Calculations with PBE+D4 in GPAW were carried out for 8 elemental crystals, and the resulting volume per atom and density are collected in the table.

```
crystal,structure,volume per atom (Å³),density (g/cm³)
Ti,bcc,16.84,4.72
I,I4/mmm,37.01,5.69
Se,P3_121,24.30,5.40
Cu,fcc,11.50,9.18
Ni,fcc,10.70,9.11
Sc,I4/mmm,24.03,3.11
V,bcc,13.26,6.38
Ni,bcc,10.17,9.58
```

The largest volume per atom in the table is found for I (37.01 Å³), and the smallest volume per atom for Ni (bcc) (10.17 Å³). Volume per atom and density run roughly against each other: the crystals with a larger volume per atom mostly have a lower density. An exception is found for I and Ti: I has the larger volume per atom of the two (37.01 Å³ against 16.84 Å³), yet its density is higher (5.69 g/cm³ against 4.72 g/cm³). I is the denser of the two even though its volume per atom is larger. This is explained by its heavier atoms: the mean atomic mass is 127 u for I against 48 u for Ti. Since density is mean atomic mass divided by volume per atom, the heavier atoms more than make up for the extra volume.